## Calculated net spin moment per atom, work function and surface energy of films with (010) faces that contain nickel

We calculated the net spin moment per atom, work function and surface energy of 9 films with (010) faces that contain nickel. The method was PBEsol, and the program was the unnamed code.

| crystal | crystal structure | film | net moment per atom (μB) | work function (eV) | surface energy (J/m²) |
|---|---|---|---|---|---|
| FeNiB(010) | Ima2 | 5.0 Å | 0.833 | 4.10 | 3.261 |
| CoNiB(010) | Ima2 | 4.9 Å | 0.220 | 4.43 | 3.225 |
| FeCoNi(010) | Imm2 | 3.5 Å | 1.796 | 4.77 | 2.813 |
| Fe2Ni(010) | Immm | 5.1 Å | 2.095 | 4.64 | 2.735 |
| Fe5Ni(010) | Cmmm | 3.9 Å | 2.344 | 4.98 | 2.713 |
| Fe6Co5Ni(010) | Cmmm | 5.9 Å | 2.150 | 4.98 | 2.672 |
| Fe3CoNiPd(010) | Cm | 5.4 Å | 1.902 | 4.76 | 2.542 |
| Fe3NiPdPt(010) | Amm2 | 5.5 Å | 1.747 | 4.88 | 2.456 |
| NiCu2Pt(010) | C2/m | 6.6 Å | 0.115 | 4.75 | 2.289 |

As a rule, the net spin moment per atom is larger where the work function is larger. The rule does not always hold. Among the departures from this tendency is Fe3NiPdPt(010). Its work function of 4.88 eV exceeds the 4.64 eV of Fe2Ni(010), whereas its net spin moment per atom (1.747 μB) is smaller than the 2.095 μB found for Fe2Ni(010).

Compare NiCu2Pt(010) with FeNiB(010) as well. Their work functions are 4.75 eV and 4.10 eV, so the work function of NiCu2Pt(010) is larger. Their net spin moments per atom are 0.115 μB and 0.833 μB. The net spin moment per atom of NiCu2Pt(010) is thus smaller, which again goes against the trend. The net spin moment per atom ranges from 0.115 μB for NiCu2Pt(010) to 2.344 μB for Fe5Ni(010).